Calculated Debye temperature, longitudinal speed of sound, Poisson's ratio and density of states near the Fermi level for 17 crystals that contain palladium. Method PBEsol, program VASP 6.6.1.

```
crystal               elastic Debye temperature (K)  longitudinal speed of sound (km/s)  Poisson's ratio  DOS within 0.2 eV of the Fermi level (states/eV per atom)
Mn3Pd (Cu3Au type)                              605                               7.092           0.2447                                                        1.2
VPd3 (Cu3Au type)                               412                               5.609           0.3004                                                        1.1
Ni3Pd (Pmmm)                                    433                               5.722           0.3223                                                        1.7
PdIrSi2 (Pmm2)                                  393                               5.519           0.3242                                                        0.3
Pd3Ir (Cu3Au type)                              352                               5.059           0.3273                                                        1.4
LuPd (CsCl type)                                232                               3.748           0.3352                                                        0.5
TaPd (R-3m)                                     296                               4.590           0.3459                                                        0.8
LaZnPd2 (P6_3/mmc)                              237                               3.974           0.3490                                                        0.4
AlPd (CsCl type)                                372                               5.611           0.3519                                                        0.3
NiPd (P6/mmm)                                   326                               4.960           0.3520                                                        1.6
NiPd (WC type)                                  351                               5.210           0.3583                                                        1.9
Al2Pd (antifluorite)                            346                               5.686           0.3609                                                        0.4
MgPd (R-3m)                                     282                               4.571           0.3625                                                        0.4
CuPd3 (I4/mmm)                                  311                               4.844           0.3661                                                        1.3
AgPd2Sn2 (P3m1)                                 236                               4.108           0.3676                                                        0.3
AuPdSnSb (P3m1)                                 203                               3.705           0.3708                                                        0.4
TiPdSi2 (Pmmm)                                  276                               5.600           0.4303                                                        0.5
```

Where the longitudinal speed of sound is higher, the Debye temperature is mostly higher too. Counterexample: longitudinal speed of sound of Al2Pd is higher than that of PdIrSi2 (5.686 km/s, 5.519 km/s), yet the Debye temperature of Al2Pd is lower (346 K, 393 K). TiPdSi2 against NiPd (P6/mmm) is a further case. The longitudinal speed of sound of TiPdSi2 is higher (5.600 km/s against 4.960 km/s), while its Debye temperature, at 276 K, is lower than the 326 K found for NiPd (P6/mmm).